Calculations with PBE in VASP gave the volume per atom, band gap and density listed here. The table holds 9 crystals that contain oxygen. Unlike the other columns, the mean atomic mass is not computed. The formula gives it.

```
crystal     structure  mean atomic mass (u)  volume per atom (Å³)  band gap (eV)  density (g/cm³)
Ni4SiGeO8       F-43m                  33.1                   9.9          0.779            5.542
Li2NbZnO4       P-6m2                  29.5                  11.3          0.000            4.329
LaTiRuSnO6      F-43m                  50.3                  12.4          0.000            6.748
LiCuO            Cmcm                  28.8                  13.2          1.003            3.619
TaBiP2O10          Pm                  43.7                  13.8          0.000            5.265
Y2Pb2O7         Fd-3m                  64.0                  14.4          0.000            7.388
Ba3CdFe2O6       C2/m                  61.0                  16.4          0.000            6.188
InHgO2       P6_3/mmc                  86.9                  16.6          0.000            8.662
Li4Te6CO        P-62m                  68.4                  23.6          0.000            4.809
```

Li4Te6CO has the largest volume per atom, at 23.6 Å³. Ni4SiGeO8 has the smallest, at 9.9 Å³. Sort the crystals by mean atomic mass. The volume per atom then mostly rises along the list. So a higher mean atomic mass tends to go with a larger volume per atom. Ni4SiGeO8 and LiCuO are one exception. The mean atomic mass of Ni4SiGeO8 is higher (33.1 u against 28.8 u). But its volume per atom is smaller (9.9 Å³ against 13.2 Å³). With PBE, volumes tend to come out slightly too large. Densities are then slightly too low.